**Table of volume per atom and bulk modulus: crystals that contain sulfur**

I computed the volume per atom and bulk modulus for 9 crystals that contain sulfur with GFN1-xTB, using tblite, and collect the results in the following table.

| crystal | structure | volume per atom (Å³) | bulk modulus (GPa) |
|---|---|---|---|
| WMoSe2S2 | P3m1 | 18.3 | 56 |
| ZrNbMo4S12 | Cm | 17.8 | 51 |
| ZrS2 | fluorite | 20.4 | 80 |
| Mo6PbSe4S4 | P-1 | 21.0 | 66 |
| TiS2 | Fd-3m | 18.8 | 30 |
| W2Mo2SeS7 | Pm | 17.4 | 57 |
| Zr3HfSe7S | C2 | 25.9 | 40 |
| W2Mo2SeS7 | Cm | 17.5 | 58 |
| W2Se3S | P-3m1 | 18.3 | 57 |

No clear tendency links the volume per atom to the bulk modulus among these crystals.